Crystals of space group P4_2/mnm that contain fluorine: lattice parameter c and volume per atom

We calculated the lattice parameter c and volume per atom of 14 crystals of space group P4_2/mnm that contain fluorine with PBE+U, using VASP 6.6.1. The values are collected below.

```
crystal   c (Å)  volume per atom (Å³)
Mg2NiF6   9.270                  11.3
Fe2SnF6  10.350                  14.8
MnTl2F6  10.572                  17.4
Co2AgF6  10.099                  13.0
Zn2FeF6   9.710                  12.4
NiCu2F6   9.402                  11.7
Na2VF6   10.059                  14.2
CrCu2F6   9.649                  12.3
FeCu2F6   9.664                  12.3
Mn3O2F4   9.413                  12.4
Li2VF6    9.115                  11.0
CoPd2F6  10.074                  13.7
CrAu2F6  10.686                  15.3
NiHg2F6  10.487                  15.3
```

Of all entries, MnTl2F6 reaches the largest volume per atom with 17.4 Å³, while Li2VF6 stays at 11.0 Å³, the smallest value listed. The lattice parameter c mostly follows the volume per atom. A crystal whose volume per atom is larger usually also has a larger lattice parameter c. The tendency does not hold for Na2VF6 and Co2AgF6. With a volume per atom of 14.2 Å³ against 13.0 Å³, Na2VF6 still has a lattice parameter c of 10.059 Å, which is smaller than the 10.099 Å of Co2AgF6. Among the 3 crystals that contain copper, the volume per atom averages 12.1 Å³. The other crystals average 13.7 Å³.